# Point defects in crystals that contain selenium compared by maximum gap near the Fermi level and maximum atomic spin moment

Here are 12 point defects in crystals that contain selenium with their maximum gap near the Fermi level and maximum atomic spin moment. Every value comes from an r2SCAN+D3(BJ) calculation in the unnamed plane-wave code. We used structures already relaxed with r2SCAN and did not relax them again.

```
crystal      crystal structure                                              defect  max. gap near the Fermi level (eV)  max. spin moment of an atom (μB)
CdSe                  wurtzite                          Si-doped, cell of 36 atoms                                0.39                               0.6
In4SeS5                     C2                          Cd-doped, cell of 40 atoms                                0.75                               0.1
GeSnSeS3                    P1                          Br-doped, cell of 36 atoms                                0.79                               0.2
Zn4CdTe4Se                Imm2                          Sb-doped, cell of 50 atoms                                0.84                               0.3
VSeO4                   P2_1/c  O vacancy (next to 1 Se and 2 V), cell of 47 atoms                                0.89                               0.7
Zn5Be2Se3S4                R3m                   Zn interstitial, cell of 57 atoms                                1.00                               0.0
MgSe               zinc blende                          Mo-doped, cell of 54 atoms                                1.07                               2.9
Ga2SeS2                 I4_1md                          Sn-doped, cell of 30 atoms                                1.07                               0.2
Mg6Se5S                   C2/m                          Sb-doped, cell of 48 atoms                                1.19                               0.3
Mg2ZnSe2S                I-4m2                                              20% As                                1.21                               0.3
Zn4SeS3                  P-43m                          In-doped, cell of 32 atoms                                1.55                               0.2
CaSeO4                  I4_1/a                           H-doped, cell of 24 atoms                                1.64                               0.4
```

The maximum gap near the Fermi level spans from Si-doped CdSe, at 0.39 eV, to H-doped CaSeO4, at 1.64 eV. In this table, maximum atomic spin moment and maximum gap near the Fermi level show no clear relation.